### Densities of states near the Fermi level of crystals that contain carbon from calculation

Calculations with optB86b-vdW in VASP supplied the densities of states near the Fermi level shown here for 7 crystals that contain carbon. Geometries come from an earlier relaxation with LDA. Values of mean atomic mass follow from the formula alone.

```json
[
  {"crystal": "Nb2Si3Sn2C3", "structure": "R3m", "DOS within 0.2 eV of the Fermi level (states/eV per atom)": 0.57, "mean atomic mass (u)": 54.35},
  {"crystal": "Ti2Si3Sn2C3", "structure": "R3m", "DOS within 0.2 eV of the Fermi level (states/eV per atom)": 0.46, "mean atomic mass (u)": 45.34},
  {"crystal": "TiTaNbC3", "structure": "P3m1", "DOS within 0.2 eV of the Fermi level (states/eV per atom)": 0.32, "mean atomic mass (u)": 59.63},
  {"crystal": "Si3Ge3Sn2C2", "structure": "R3m", "DOS within 0.2 eV of the Fermi level (states/eV per atom)": 0.20, "mean atomic mass (u)": 56.36},
  {"crystal": "V2W3C2N3", "structure": "Pm", "DOS within 0.2 eV of the Fermi level (states/eV per atom)": 0.19, "mean atomic mass (u)": 71.94},
  {"crystal": "Ta2W3C2N3", "structure": "Pm", "DOS within 0.2 eV of the Fermi level (states/eV per atom)": 0.19, "mean atomic mass (u)": 97.95},
  {"crystal": "Nb2W3C2N3", "structure": "Pm", "DOS within 0.2 eV of the Fermi level (states/eV per atom)": 0.18, "mean atomic mass (u)": 80.34}
]
```

In general, a higher mean atomic mass goes with a lower density of states near the Fermi level in this table. For Nb2Si3Sn2C3 (mean atomic mass 54.35 u, density of states near the Fermi level 0.57 states/eV per atom) and Ti2Si3Sn2C3 (mean atomic mass 45.34 u, density of states near the Fermi level 0.46 states/eV per atom), the tendency fails: the higher mean atomic mass belongs to Nb2Si3Sn2C3, yet its density of states near the Fermi level is higher. For V2W3C2N3 0.19 states/eV per atom, Nb2W3C2N3 0.18 states/eV per atom, Ta2W3C2N3 0.19 states/eV per atom, where one element moves down its group, the density of states near the Fermi level does not move consistently one way. Nb2Si3Sn2C3 has the highest density of states near the Fermi level in the table, at 0.57 states/eV per atom, and Nb2W3C2N3 the lowest, at 0.18 states/eV per atom. Crystals that contain tungsten, 3 in all, reach a mean density of states near the Fermi level of 0.19 states/eV per atom. The remaining ones come to 0.39 states/eV per atom.